Below, 7 crystals of two elements are compared by their degree of spin polarisation near the Fermi level, density of states near the Fermi level and maximum atomic spin moment, each calculated with PBE as implemented in CP2K.

```
crystal,degree of spin polarisation (%),DOS within 0.2 eV of the Fermi level (states/eV per atom),max. spin moment of an atom (μB)
MnFe3 (P4/mmm),49.2,1.0,2.181
GaFe3 (Cu3Au type),56.7,0.4,2.463
CoCu (C2/m),64.6,0.9,1.706
FeNi (P4/nmm),56.3,0.9,2.648
CrSb2 (I4/mcm),21.3,0.6,2.728
RuMo (CsCl type),20.7,1.8,0.418
NiPt (P-3m1),75.7,1.9,0.832
```

In this set the maximum atomic spin moment and the density of states near the Fermi level pull in opposite directions: where the maximum atomic spin moment is larger, the density of states near the Fermi level is mostly lower. Not every crystal follows this pattern. Compare MnFe3 and CoCu, whose maximum atomic spin moment values are 2.181 μB and 1.706 μB, respectively. Although the maximum atomic spin moment of MnFe3 is larger, its density of states near the Fermi level (1.0 states/eV per atom) is higher than that of CoCu (0.9 states/eV per atom). Splitting the table helps here: the 3 crystals that contain iron average 0.8 states/eV per atom in density of states near the Fermi level, the remaining ones 1.3 states/eV per atom. At one end of the range sits NiPt, with a density of states near the Fermi level of 1.9 states/eV per atom. At the other end is GaFe3, with 0.4 states/eV per atom.